### Band gaps across crystals that contain silver

The rows hold 10 crystals that contain silver. Their band gaps are calculated values, obtained with r2SCAN+rVV10 in VASP. Before these calculations, each structure was relaxed with LDA. The mean atomic mass was not computed. It is read off the chemical formula.

<table>
<tr><th>crystal</th><th>structure</th><th>mean atomic mass (u)</th><th>band gap (eV)</th></tr>
<tr><td>La2Ti3Ag2O10</td><td>I4/mmm</td><td>46.89</td><td>1.705</td></tr>
<tr><td>CrAg3ClO4</td><td>P4/nmm</td><td>52.78</td><td>0.906</td></tr>
<tr><td>La2Zr3Ag2O10</td><td>I4/mmm</td><td>54.54</td><td>1.925</td></tr>
<tr><td>Cr2Ag6BrClO8</td><td>P4mm</td><td>55.25</td><td>0.840</td></tr>
<tr><td>La2Hf3Ag2O10</td><td>I4/mmm</td><td>69.94</td><td>1.903</td></tr>
<tr><td>Ti2InAg</td><td>P4mm</td><td>79.61</td><td>0.000</td></tr>
<tr><td>MnNiAg2</td><td>P4/mmm</td><td>82.34</td><td>0.000</td></tr>
<tr><td>Ag5PdSn2</td><td>Pmm2</td><td>110.40</td><td>0.000</td></tr>
<tr><td>InAgSn</td><td>Cm</td><td>113.80</td><td>0.000</td></tr>
<tr><td>AgW</td><td>Cmme</td><td>145.86</td><td>0.000</td></tr>
</table>

Going down a group gives La2Ti3Ag2O10 1.705 eV, La2Zr3Ag2O10 1.925 eV, La2Hf3Ag2O10 1.903 eV. The band gap does not keep to one direction. Sort the rows by mean atomic mass, and the band gap mostly falls.

Compare La2Zr3Ag2O10 with La2Ti3Ag2O10. The mean atomic mass is 54.54 u for La2Zr3Ag2O10 and 46.89 u for La2Ti3Ag2O10. The band gap is 1.925 eV and 1.705 eV. So La2Zr3Ag2O10 has the higher mean atomic mass and yet the larger band gap. Compare also La2Hf3Ag2O10 and CrAg3ClO4. La2Hf3Ag2O10 has the higher mean atomic mass: 69.94 u, while CrAg3ClO4 has 52.78 u. Its band gap is nevertheless larger: 1.903 eV, while CrAg3ClO4 has 0.906 eV. La2Zr3Ag2O10 and Cr2Ag6BrClO8 have nearly the same mean atomic mass, 54.54 u and 55.25 u. Their band gap differs clearly, 1.925 eV against 0.840 eV.